Calculated surface energy and mean nearest-neighbour distance for films that contain tantalum

In this exercise we look at 17 films that contain tantalum. Their surface energy and mean nearest-neighbour distance were calculated with MACE-MPA-0, using MACE, and are listed in the table.

| crystal | crystal structure | film | surface energy (J/m²) | mean nearest-neighbour distance (Å) |
|---|---|---|---|---|
| TaW2(001) | Fmmm | 20.3 Å | 3.4 | 2.763 |
| TiTaC2(11-20) | R-3m | 6.2 Å | 3.1 | 2.068 |
| ZrTaC2(11-20) | R-3m | 9.6 Å | 3.0 | 2.179 |
| TaNbC2(11-20) | P-6m2 | 4.7 Å | 2.8 | 2.128 |
| Ta2VC3(10-10) | P-3m1 | 5.4 Å | 2.8 | 2.019 |
| TaNbAl6(010) | C2/m | 9.6 Å | 2.0 | 2.671 |
| Ta2Ni3(110) | P4/nmm | 8.9 Å | 2.0 | 2.529 |
| TaNi2(110) | I4/mmm | 4.5 Å | 1.9 | 2.461 |
| TaFeN2(11-20) | P-6m2 | 4.4 Å | 1.6 | 1.986 |
| TaCrO4(100) | Pmn2_1 | 4.5 Å | 1.4 | 1.857 |
| TaNO(001) | P2_1/c | 7.7 Å | 1.4 | 1.963 |
| TaNbSb2(100) | Imm2 | 5.5 Å | 1.3 | 2.850 |
| YTaO4(010) | P2_1/c | 7.4 Å | 1.0 | 1.977 |
| TaZn2N3(100) | Cmc2_1 | 14.6 Å | 0.9 | 1.959 |
| LaTiTaO6(11-20) | P312 | 5.3 Å | 0.8 | 1.921 |
| TaAlO4(100) | I-4m2 | 3.8 Å | 0.8 | 1.872 |
| TiTaO4(100) | I-4m2 | 7.9 Å | 0.7 | 1.910 |

Looking at the surface energy column, the highest value belongs to TaW2(001) (3.4 J/m²) and the lowest to TiTaO4(100) (0.7 J/m²). In most cases, a crystal with a larger mean nearest-neighbour distance also has a higher surface energy. TaNbSb2(100) goes against this tendency. Its mean nearest-neighbour distance is larger than that of Ta2VC3(10-10) (2.850 Å against 2.019 Å), yet its surface energy, 1.3 J/m², is lower than the 2.8 J/m² of Ta2VC3(10-10). Compare TaNbAl6(010) and TiTaC2(11-20) as well. The mean nearest-neighbour distance of TaNbAl6(010) (2.671 Å) is larger than that of TiTaC2(11-20) (2.068 Å), while the surface energy of TaNbAl6(010) is lower, with 2.0 J/m² against 3.1 J/m².